# Table of distance to the site's neighbours and change in volume per atom for point defects in crystals that contain silicon

Here we look at 14 point defects in crystals that contain silicon. Their distance to the site's neighbours and change in volume per atom were calculated with LDA in CP2K 2026.2 and are given in the table.

| crystal | crystal structure | defect | mean distance to neighbours (Å) | change in volume (%) |
|---|---|---|---|---|
| SiGeSn | P3m1 | 25% Ga | 2.449 | -3.375 |
| Si3Ge3Sn4 | Imm2 | 25% As | 2.472 | -2.769 |
| Cu2HgSiSe4 | I-4 | B-doped, cell of 32 atoms | 2.088 | -2.480 |
| Ni2SiGe | P2_1/m | 25% Co | 2.474 | -0.879 |
| NaAlSi | P4/nmm | 6.25% Mg | 3.244 | -0.797 |
| Si5Sn3 | P3m1 | 5% P | 2.460 | -0.196 |
| SiGe6 | Cm | Ga-doped, cell of 28 atoms | 2.402 | 0.123 |
| SiSn | P3m1 | Pb-doped, cell of 24 atoms | 2.731 | 0.371 |
| SiGe | P2_1/m | 25% Ga, −1.2% biaxial strain in the (001) plane | 2.399 | 0.435 |
| Zr3Cu4Si2 | P-62m | 25% As | 2.474 | 0.475 |
| Ga4SiPb | R3m | 6.25% Sn | 2.920 | 1.792 |
| Si4GeSn3 | R3m | 25% Al | 2.644 | 2.003 |
| Si7SnC8 | R3m | 14.3% Ga | 1.979 | 2.324 |
| SiGe5 | P-3m1 | 10% In | 2.599 | 3.619 |

Knowing the distance to the site's neighbours of a crystal here tells us little about its change in volume per atom. A similar distance to the site's neighbours does not mean a similar change in volume per atom: SiGeSn with 25% Ga has 2.449 Å and Zr3Cu4Si2 with 25% As has 2.474 Å, but their changes in volume per atom are -3.375 % and 0.475 %. SiGe5 with 10% In has the largest change in volume per atom here, 3.619 %, while SiGeSn with 25% Ga has the smallest change in volume per atom, -3.375 %.